Below you find the band gap, surface energy, ionisation energy and electron affinity for 11 films that contain indium. The numbers are calculated values. We used r2SCAN in VASP.

```
crystal            crystal structure    film  band gap (eV)  surface energy (J/m²)  ionisation energy (eV)  electron affinity (eV)
InAgSe2(110)                   I-42d  13.1 Å           1.16                   0.34                     5.8                   4.663
Ga2InB2Sb5(11-20)                R3m   8.2 Å           0.43                   0.37                     4.7                   4.295
InSb(110)                zinc blende  13.9 Å           0.79                   0.44                     4.7                   3.948
In2SbAs(110)                   I-42d  11.2 Å           0.90                   0.51                     4.9                   4.011
ZnIn2Se4(101)                  I-42m  15.3 Å           1.32                   0.51                     6.1                   4.740
ZnIn4P4S(11-20)                  R3m   4.1 Å           2.05                   0.54                     5.6                   3.581
In6SbAs2P3(10-10)               P31m   6.5 Å           1.18                   0.57                     5.4                   4.206
AlIn2AsP2(010)                    Cm  10.3 Å           1.38                   0.74                     5.5                   4.090
YScInN3(010)                    Imm2   7.0 Å           1.60                   1.10                     3.9                   2.349
Sc4InN5(110)                  I4/mmm   9.1 Å           1.25                   1.24                     3.9                   2.692
In2O3(0001)                     R-3c   9.8 Å           1.92                   1.36                     6.5                   4.625
```

Crystals with a higher ionisation energy tend to have a larger electron affinity as well. The tendency does not always hold. For ZnIn4P4S(11-20) the ionisation energy is 5.6 eV, for Ga2InB2Sb5(11-20) it is 4.7 eV. The electron affinity of ZnIn4P4S(11-20) is 3.581 eV, which is smaller than the 4.295 eV of Ga2InB2Sb5(11-20).